The following table summarises calculated effective electron mass, volume per atom and effective hole mass for 13 crystals that contain cadmium, obtained with PBE+D3(BJ) in CP2K 2026.2. Whether all of these crystals can be made is not something calculations of this kind can show, and some exist only on paper.

| crystal | electron mass (mₑ) | volume per atom (Å³) | hole mass (mₑ) |
|---|---|---|---|
| CdTe (zinc blende) | 0.06 | 35.2 | 0.15 |
| Cd6Te4SeS (P3) | 0.06 | 32.1 | 0.16 |
| ZnCdTeSe (Pmm2) | 0.06 | 28.6 | 0.14 |
| Cd3TeSeS (Cm) | 0.07 | 29.7 | 0.18 |
| MgZn2Cd2Te5 (R3m) | 0.07 | 32.0 | 0.21 |
| MgZn2CdTe4 (Cm) | 0.09 | 31.3 | 0.23 |
| CdAg2SiSe4 (I-4) | 0.09 | 25.5 | 0.81 |
| Zn4CdTe2S3 (R3m) | 0.11 | 24.2 | 0.23 |
| GaInCdO4 (R3m) | 0.14 | 13.2 | 0.85 |
| AlInCdO4 (R3m) | 0.22 | 12.5 | 2.78 |
| K4Zn3CdO6 (P1) | 0.24 | 16.0 | 0.70 |
| Cs2CdPbBr6 (Fm-3m) | 0.26 | 37.9 | 0.56 |
| Cd2SeSO8 (Amm2) | 0.41 | 14.0 | 1.63 |

The volume per atom and the effective hole mass broadly move in opposite directions. Where the volume per atom is larger, the effective hole mass is usually smaller. Comparing Cs2CdPbBr6 with ZnCdTeSe shows a departure from the tendency: Cs2CdPbBr6 has the larger volume per atom (37.9 Å³ versus 28.6 Å³) but the larger effective hole mass (0.56 mₑ versus 0.14 mₑ).